Each of the 13 crystals of space group Cmmm below appears with its formation energy, maximum zone-centre phonon frequency without LO shift and density, computed with PBE in the unnamed plane-wave code.

```
crystal	formation energy (eV/atom)	max. phonon at Γ, no LO shift (cm⁻¹)	density (g/cm³)
InCuF4	-1.915	367	4.8
YNbO4	-3.019	763	5.0
LaZnNiSi	-0.583	355	6.3
Ti6CN5	-1.598	628	5.3
NaLaZr2O6	-3.132	749	5.3
Ti2Sn3O10	-2.152	729	5.7
Hf2Sn3O10	-2.328	731	7.6
TaVO4	-2.561	694	7.3
Zr2Sn3O10	-2.302	722	6.0
In3Sn	0.009	106	7.0
VNCl	-0.594	753	4.0
ZrTiO4	-3.159	762	4.7
AgRe2	0.636	201	17.1
```

There is a tendency for the maximum zone-centre phonon frequency without LO shift to be lower where the formation energy is higher. This does not hold for VNCl and TaVO4. The formation energy of VNCl is higher (-0.594 eV/atom against -2.561 eV/atom), while its maximum zone-centre phonon frequency without LO shift is higher (753 cm⁻¹ against 694 cm⁻¹). A close match in formation energy does not mean a close match in maximum zone-centre phonon frequency without LO shift: LaZnNiSi and VNCl have -0.583 eV/atom and -0.594 eV/atom, but 355 cm⁻¹ and 753 cm⁻¹. PBE usually gives volumes slightly larger than measured, and so densities slightly too low.